For 8 films with (111) faces, work function and density of states near the Fermi level were computed. The method was vdW-DF-cx, and the program was SIESTA. The table shows the results. The structures used here come from a relaxation with PBEsol. That step came first.

```
crystal	crystal structure	film	work function (eV)	DOS within 0.2 eV of the Fermi level (states/eV per atom)
TiPt3(111)	–	9 Å, Pt at the surface	5.31	0.511
Ti2Pd3Pt3(111)	–	9 Å, Pd at the surface	4.98	0.648
Ti2Ni3Pt3(111)	–	9 Å, Ni at the surface	4.42	0.684
TiAl2(111)	fluorite	17.8 Å	4.24	0.842
Ti2Pt3Ir3(111)	–	9 Å, Ir at the surface	5.12	0.859
FePt3(111)	Cu3Au type	4.5 Å	5.54	1.197
CuRu3(111)	Cu3Au type	8.6 Å	4.98	1.721
NbCo3(111)	Cu3Au type	6.2 Å	4.66	1.791
```

Here the work function says little about the density of states near the Fermi level. No clear trend is seen. The density of states near the Fermi level is highest for NbCo3(111) (1.791 states/eV per atom) and lowest for TiPt3(111) (0.511 states/eV per atom).